The table lists the minimum optical phonon frequency, formation energy and mean nearest-neighbour distance of 19 crystals of space group I4/m, calculated with MACE-MPA-0 in MACE 0.3.16.

| crystal | min. optical phonon at Γ (cm⁻¹) | formation energy (eV/atom) | mean nearest-neighbour distance (Å) |
|---|---|---|---|
| NiRu4Si10 | 117.22 | -0.405 | 2.38 |
| Al4Rh | 104.45 | -0.415 | 2.71 |
| ZrHf4N5 | 90.78 | -1.805 | 2.24 |
| Pt4Ir | 86.45 | 0.048 | 2.77 |
| Sr2NbRuO6 | -45.10 | -2.515 | 2.14 |
| Sr2ZrTiO6 | -49.92 | -3.333 | 2.13 |
| Sr2ScSbO6 | -59.87 | -2.862 | 2.14 |
| Sr2HfNbO6 | -61.03 | -3.204 | 2.18 |
| Sr2CaRuO6 | -66.82 | -2.327 | 2.11 |
| ZrHfPb2O6 | -77.95 | -2.653 | 2.21 |
| La2ScAlO6 | -121.02 | -3.548 | 2.05 |
| La2ScRuO6 | -125.00 | -2.936 | 2.13 |
| Ca2ZrTiO6 | -146.99 | -3.299 | 2.08 |
| Ca2RuSnO6 | -155.51 | -2.092 | 2.11 |
| Sr2TiMoS6 | -166.59 | -1.265 | 2.54 |
| Ca2TaBiO6 | -190.72 | -2.602 | 2.13 |
| ScTiIn2O6 | -207.50 | -2.354 | 2.06 |
| Lu2YAlO6 | -255.49 | -3.277 | 2.00 |
| Mg2ZrTiO6 | -272.82 | -2.833 | 2.03 |

The mean nearest-neighbour distance tends to be larger where the minimum optical phonon frequency is higher. This does not hold for Sr2ZrTiO6 and Sr2TiMoS6. The minimum optical phonon frequency of Sr2ZrTiO6, -49.92 cm⁻¹, exceeds the -166.59 cm⁻¹ of Sr2TiMoS6, but the mean nearest-neighbour distance of Sr2ZrTiO6 is smaller: 2.13 Å against 2.54 Å. The tendency fails for La2ScAlO6 and Ca2TaBiO6 too: with -121.02 cm⁻¹ against -190.72 cm⁻¹, La2ScAlO6 has the higher minimum optical phonon frequency, but with 2.05 Å against 2.13 Å, its mean nearest-neighbour distance is smaller than that of Ca2TaBiO6. Range of the minimum optical phonon frequency: from -272.82 cm⁻¹ for Mg2ZrTiO6 to 117.22 cm⁻¹ for NiRu4Si10. In the series Mg2ZrTiO6 -272.82 cm⁻¹, Ca2ZrTiO6 -146.99 cm⁻¹, Sr2ZrTiO6 -49.92 cm⁻¹, one element moves down its group, and the minimum optical phonon frequency rises at each step. Negative entries in the phonon table denote imaginary frequencies. Their presence shows that the structure is not stable in this form.